**Ionisation energy, minimum direct gap and electron affinity of films that contain aluminium**

The table lists the ionisation energy, minimum direct gap and electron affinity of 17 films that contain aluminium, calculated with HSE06@PBE in GPAW 26.7.0. These calculations use structures previously relaxed with PBEsol.

```
crystal,crystal structure,film,ionisation energy (eV),minimum direct gap (eV),electron affinity (eV)
AlGaInP3(110),C222_1,5.3 Å,4.97,1.7,3.3
AlGa2In3As3P3(010),Cm,12.2 Å,5.38,1.8,3.8
AlGa2As3(010),Imm2,18.1 Å,5.45,1.9,4.0
AlGa4N5(100),I-4,3.5 Å,5.63,1.7,4.1
Al6SbAs3P2(10-10),P31m,12.0 Å,5.77,2.2,3.6
AlBN2(11-20),P3m1,4.3 Å,5.84,3.2,2.6
Al3SbAs2(100),Imm2,4.1 Å,5.84,2.5,3.4
AlAs(11-20),wurtzite,10.0 Å,5.85,2.4,3.6
AlGa2P3(11-20),P3m1,7.7 Å,5.94,2.3,4.0
Al2GaInP4(010),Cm,9.8 Å,5.94,2.0,4.2
GaAlP2(11-20),–,"8 Å, P at the surface",6.03,2.4,4.0
AlN(11-20),wurtzite,4.7 Å,6.25,3.3,3.0
AlAgSe2(110),I-42d,6.3 Å,6.50,2.2,4.4
Al5GaN6(10-10),P31m,14.1 Å,6.77,4.2,2.5
YAlO3(11-20),P3m1,5.0 Å,7.34,5.1,2.3
AlGaO3(100),C2/m,17.7 Å,8.42,5.2,3.4
Li3Al3Cl2F10(110),–,"9 Å, Cl at the surface",9.24,6.8,2.5
```

Averaged over the 6 crystals that contain phosphorus, the minimum direct gap is 2.1 eV, against 3.5 eV for the others. The minimum direct gap mostly rises with the ionisation energy: a higher ionisation energy tends to mean a larger minimum direct gap. Exceptions exist. For AlAgSe2(110), the ionisation energy is 6.50 eV and the minimum direct gap 2.2 eV, for AlBN2(11-20) they are 5.84 eV and 3.2 eV, so the ionisation energy of AlAgSe2(110) is higher while its minimum direct gap is smaller.